Below are 15 point defects in crystals that contain germanium with their maximum atomic spin moment and maximum gap near the Fermi level. All values were calculated with PBEsol using VASP.

<table>
<tr><th>crystal</th><th>crystal structure</th><th>defect</th><th>max. spin moment of an atom (μB)</th><th>max. gap near the Fermi level (eV)</th></tr>
<tr><td>CrGeTe3</td><td>–</td><td>16.7% Al, sheet</td><td>2.99</td><td>0.375</td></tr>
<tr><td>Mg2TiGeO6</td><td>R3</td><td>Ti-on-Mg antisite (site 1 of 2), cell of 40 atoms</td><td>0.75</td><td>3.034</td></tr>
<tr><td>Si2GeN4</td><td>P2_1/m</td><td>Ge vacancy, cell of 27 atoms</td><td>0.64</td><td>2.858</td></tr>
<tr><td>GeO2</td><td>Pbcn</td><td>N-doped, cell of 24 atoms</td><td>0.55</td><td>1.156</td></tr>
<tr><td>Sr2TiGeO6</td><td>Fm-3m</td><td>N-doped, cell of 40 atoms</td><td>0.38</td><td>2.230</td></tr>
<tr><td>SiGeO4</td><td>P2_1/c</td><td>Ag-doped, cell of 36 atoms</td><td>0.37</td><td>2.011</td></tr>
<tr><td>Si5GeN8</td><td>Pm</td><td>C-doped, cell of 28 atoms</td><td>0.34</td><td>2.920</td></tr>
<tr><td>Si3Ge3N8</td><td>R3</td><td>6.25% C</td><td>0.34</td><td>1.584</td></tr>
<tr><td>SiGeN2O</td><td>Cc</td><td>H-doped, cell of 30 atoms</td><td>0.28</td><td>1.892</td></tr>
<tr><td>Hf2GeO6</td><td>C222</td><td>B-doped, cell of 36 atoms</td><td>0.18</td><td>3.832</td></tr>
<tr><td>SiGe3O8</td><td>C2</td><td>Al-doped, cell of 48 atoms</td><td>0.17</td><td>3.587</td></tr>
<tr><td>MgZnGe2O6</td><td>R3</td><td>Mg vacancy, cell of 39 atoms</td><td>0.15</td><td>2.954</td></tr>
<tr><td>K2GeAs2</td><td>Ibam</td><td>As vacancy, cell of 29 atoms</td><td>0.11</td><td>0.459</td></tr>
<tr><td>SiGeSn2O8</td><td>P2</td><td>In-doped, cell of 48 atoms</td><td>0.09</td><td>1.891</td></tr>
<tr><td>GeP</td><td>–</td><td>As-doped, sheet, cell of 36 atoms</td><td>0.08</td><td>1.181</td></tr>
</table>

The maximum gap near the Fermi level ranges from 0.375 eV for CrGeTe3 with 16.7% Al up to 3.832 eV for B-doped Hf2GeO6. Sorting by maximum gap near the Fermi level doesn't bring the maximum atomic spin moment into any clear order here. The mean maximum gap near the Fermi level is 2.510 eV across the 9 crystals that contain oxygen, compared with 1.563 eV across the others.